Density of states near the Fermi level, work function and surface energy of films that contain sulfur

The table lists density of states near the Fermi level, work function and surface energy for 9 films that contain sulfur, all computed with r2SCAN in the unnamed code.

```json
[
  {"crystal": "Sc3S2(11-20)", "crystal structure": "R-3m", "film": "5.3 Å", "DOS within 0.2 eV of the Fermi level (states/eV per atom)": 0.97, "work function (eV)": 3.0, "surface energy (J/m²)": 1.2},
  {"crystal": "Sc6As2S(010)", "crystal structure": "C2/m", "film": "7.4 Å", "DOS within 0.2 eV of the Fermi level (states/eV per atom)": 1.06, "work function (eV)": 3.2, "surface energy (J/m²)": 1.4},
  {"crystal": "NbS(11-20)", "crystal structure": "NiAs type", "film": "8.1 Å", "DOS within 0.2 eV of the Fermi level (states/eV per atom)": 0.77, "work function (eV)": 3.9, "surface energy (J/m²)": 1.2},
  {"crystal": "CoMo2S4(100)", "crystal structure": "C2/m", "film": "11.3 Å", "DOS within 0.2 eV of the Fermi level (states/eV per atom)": 0.52, "work function (eV)": 3.9, "surface energy (J/m²)": 2.5},
  {"crystal": "Ta2CS(11-20)", "crystal structure": "R-3m", "film": "14.6 Å", "DOS within 0.2 eV of the Fermi level (states/eV per atom)": 0.38, "work function (eV)": 4.0, "surface energy (J/m²)": 2.1},
  {"crystal": "Ti2SeS(11-20)", "crystal structure": "P-6m2", "film": "6.6 Å", "DOS within 0.2 eV of the Fermi level (states/eV per atom)": 0.65, "work function (eV)": 4.0, "surface energy (J/m²)": 1.0},
  {"crystal": "Nb3S4(0001)", "crystal structure": "P6_3/m", "film": "5.0 Å", "DOS within 0.2 eV of the Fermi level (states/eV per atom)": 0.38, "work function (eV)": 4.3, "surface energy (J/m²)": 1.1},
  {"crystal": "CoS(10-10)", "crystal structure": "NiAs type", "film": "11.4 Å", "DOS within 0.2 eV of the Fermi level (states/eV per atom)": 0.71, "work function (eV)": 5.3, "surface energy (J/m²)": 0.7},
  {"crystal": "NiS(11-20)", "crystal structure": "R3m", "film": "18.8 Å", "DOS within 0.2 eV of the Fermi level (states/eV per atom)": 0.37, "work function (eV)": 5.5, "surface energy (J/m²)": 0.7}
]
```

The work function and the density of states near the Fermi level tend to move in opposite directions: larger work function, lower density of states near the Fermi level. CoS(10-10) breaks the pattern relative to Ta2CS(11-20), with a larger work function (5.3 eV vs 4.0 eV) but a higher density of states near the Fermi level (0.71 states/eV per atom vs 0.38 states/eV per atom). Sc6As2S(010) has the highest density of states near the Fermi level (1.06 states/eV per atom), NiS(11-20) the lowest (0.37 states/eV per atom).